A table of films that contain zinc with their maximum atomic spin moment, surface energy, work function and mean nearest-neighbour distance

Here are 6 films that contain zinc together with their maximum atomic spin moment, surface energy, work function and mean nearest-neighbour distance. These values are calculated, not measured: the method is PBEsol, and the program is VASP.

\begin{tabular}{lrrrrrr}
\hline
crystal & crystal structure & film & max. spin moment of an atom (μB) & surface energy (J/m²) & work function (eV) & mean nearest-neighbour distance (Å) \\
\hline
PrScZnAg(110) & P4mm & 4.7 Å & 2.102 & 1.1 & 3.670 & 2.765 \\
Ti2ZnAg(110) & P4/mmm & 8.0 Å & 1.002 & 1.7 & 3.978 & 2.714 \\
GdZnSi(11-20) & P-6m2 & 6.1 Å & 6.867 & 1.6 & 4.029 & 2.575 \\
MnZn(110) & CsCl type & 8.3 Å & 3.329 & 1.9 & 4.751 & 2.561 \\
Mn2ZnAl(110) & P4/mmm & 7.7 Å & 3.026 & 2.1 & 4.423 & 2.554 \\
CaMnZn2(100) & P4/nmm & 8.1 Å & 0.005 & 0.3 & 3.014 & 2.495 \\
\hline
\end{tabular}

Of all the crystals listed, MnZn(110) has the largest work function, 4.751 eV, while CaMnZn2(100) has the smallest, 3.014 eV. As a rule, work function and surface energy move together in this table. A larger work function tends to come with a higher surface energy, though not in every case. A departure from this is found for GdZnSi(11-20) and Ti2ZnAg(110). Although the work function of GdZnSi(11-20) is larger (4.029 eV versus 3.978 eV), its surface energy is lower (1.6 J/m² versus 1.7 J/m²).